## Band gaps of crystals that contain potassium

The table lists the band gaps of 10 crystals that contain potassium. The values were calculated with PBE in Quantum ESPRESSO 7.5. The mean atomic mass depends only on the formula. The calculations do not affect it. Measured band gaps are usually larger than those calculated with PBE.

| crystal | structure | band gap (eV) | mean atomic mass (u) |
|---|---|---|---|
| K2TiAgF6 | Fm-3m | 0.000 | 34.79 |
| KYMo2O6 | P-6m2 | 0.000 | 41.59 |
| KMnP | P4/nmm | 0.000 | 41.67 |
| KLaMoO4 | I4mm | 0.000 | 48.28 |
| K3PtO2 | P4_2/mnm | 0.000 | 57.40 |
| KHf2BiO6 | Amm2 | 3.498 | 70.11 |
| KCaI3 | P4/mbm | 3.638 | 91.98 |
| KLaHf2Se6 | P4/mmm | 0.201 | 100.88 |
| KLaTe2 | R-3m | 1.651 | 108.30 |
| K3Au3Sb2 | R-3m | 1.086 | 118.97 |

The table shows a tendency. The larger the band gap, the higher the mean atomic mass, in most cases. KCaI3 goes against this tendency when set beside K3Au3Sb2. Its band gap is larger (3.638 eV against 1.086 eV). Its mean atomic mass is lower (91.98 u against 118.97 u).